On the electron affinity and band gap of films with (11-20) faces

Calculations with PBE in VASP gave the electron affinity and band gap listed here for 7 films with (11-20) faces.

| crystal | crystal structure | film | electron affinity (eV) | band gap (eV) |
|---|---|---|---|---|
| SiGe5C2(11-20) | – | 7 Å, Si at the surface | 4.453 | 0.221 |
| GaAlP2(11-20) | R3m | 11.7 Å | 4.298 | 1.230 |
| Zn3Cd2SeS4(11-20) | R3m | 8.0 Å | 4.082 | 1.984 |
| ZnCd2S3(11-20) | P3m1 | 6.1 Å | 4.025 | 1.920 |
| Si3Sn(11-20) | R3m | 8.1 Å, H-capped | 3.518 | 1.176 |
| Ge(11-20) | P6_3/mmc | 4.0 Å, H-capped | 2.771 | 2.620 |
| SiC(11-20) | wurtzite | 6.2 Å, H-capped | 1.855 | 3.429 |

As a tendency, crystals with a larger band gap showed a smaller electron affinity. Zn3Cd2SeS4(11-20) and Si3Sn(11-20) went against this. Zn3Cd2SeS4(11-20) had the larger band gap, 1.984 eV against 1.176 eV, but its electron affinity, 4.082 eV, was larger than the 3.518 eV of Si3Sn(11-20).